Table of Poisson's ratio, Young's modulus, elastic constant C12 and density for crystals of space group P-43m

This section reports Poisson's ratio, Young's modulus, elastic constant C12 and density of 8 crystals of space group P-43m, computed with AM05 in SIESTA 5.4.2.

| crystal | Poisson's ratio | Young's modulus (GPa) | C12 (GPa) | density (g/cm³) |
|---|---|---|---|---|
| AlB3P4 | 0.1983 | 244.5 | 81.0 | 2.740 |
| GaB3P4 | 0.1804 | 264.3 | 78.2 | 3.420 |
| Mg3ZnSe4 | 0.3397 | 49.1 | 43.7 | 3.662 |
| NbCu3S4 | 0.2356 | 66.4 | 12.6 | 4.167 |
| GaIn3P4 | 0.2738 | 91.6 | 51.4 | 4.570 |
| NbCu3Se4 | 0.2370 | 55.2 | 15.0 | 5.493 |
| ZnCd3Se4 | 0.3654 | 47.2 | 51.9 | 5.594 |
| NbCu3Te4 | 0.2145 | 53.5 | 16.9 | 6.301 |

At the upper end of the density range is NbCu3Te4 with 6.301 g/cm³. At the lower end is AlB3P4 with 2.740 g/cm³. Crystals with a higher density tend to have a lower Young's modulus, though not in every case. The tendency does not hold for GaIn3P4 compared with Mg3ZnSe4. With a higher density (4.570 g/cm³, against 3.662 g/cm³ for Mg3ZnSe4), GaIn3P4 has a higher Young's modulus, 91.6 GPa against 49.1 GPa. Replacing one element by the next one down its group increases the density at every step: NbCu3S4 4.167 g/cm³, NbCu3Se4 5.493 g/cm³, NbCu3Te4 6.301 g/cm³.